Results for crystals of three elements: effective hole mass, effective electron mass and formation energy

The table below holds the effective hole mass, effective electron mass and formation energy of 8 crystals of three elements. All values were calculated with r2SCAN in GPAW 26.7.0.

| crystal | structure | hole mass (mₑ) | electron mass (mₑ) | formation energy (eV/atom) |
|---|---|---|---|---|
| TiRuO3 | Cc | 2.093 | 1.41 | -2.22 |
| RbGeI3 | cubic perovskite | 0.042 | 0.08 | -0.99 |
| CaCrO4 | I4_1/amd | 4.741 | 1.41 | -2.50 |
| Si8Ge3Sn | C2 | 0.171 | 0.28 | 0.06 |
| Si5GeC6 | P3m1 | 0.589 | 0.45 | -0.21 |
| Si3Ge2O10 | Imm2 | 2.073 | 0.67 | -2.39 |
| Zn5Te4Se | Cm | 0.253 | 0.12 | -0.62 |
| Ga2HgSe4 | I-4 | 0.302 | 0.14 | -0.62 |

- The formation energy ranges from -2.50 eV/atom for CaCrO4 to 0.06 eV/atom for Si8Ge3Sn.
- The effective hole mass and the formation energy tend to move in opposite directions across the table.
- An exception is Si5GeC6: its effective hole mass is larger than that of RbGeI3 (0.589 mₑ against 0.042 mₑ), yet its formation energy is higher (-0.21 eV/atom against -0.99 eV/atom).